**Crystals that contain iodine: calculated minimum optical phonon frequency, effective electron mass and effective hole mass**

This table contains 7 crystals that contain iodine. Their minimum optical phonon frequency, effective electron mass and effective hole mass were computed in CP2K with PBE+D3(BJ).

```
crystal,min. optical phonon at Γ (cm⁻¹),electron mass (mₑ),hole mass (mₑ)
RbAgI2 (P-3m1),47.07,0.2,0.8
Li3SI (R3),33.46,0.3,0.7
SrCaPI (Pmm2),20.32,0.3,1.0
Cs3I2Br (C2/m),36.17,0.3,1.2
Cs2Pb2I3Cl3 (P-4m2),-63.80,0.4,0.2
SnPbI4 (P2/m),34.00,0.3,0.7
ZnHgI4 (P-4m2),-105.65,0.2,0.6
```

Crystals with a larger effective hole mass tend to have a higher minimum optical phonon frequency as well. One exception is given by SrCaPI, whose effective hole mass (1.0 mₑ) is larger than that of SnPbI4 (0.7 mₑ) while its minimum optical phonon frequency (20.32 cm⁻¹) is lower than that of SnPbI4 (34.00 cm⁻¹). The highest minimum optical phonon frequency in the table is found for RbAgI2 (47.07 cm⁻¹), the lowest for ZnHgI4 (−105.65 cm⁻¹).

Negative values in the phonon table denote imaginary frequencies, which indicate that the structure is not stable in this form.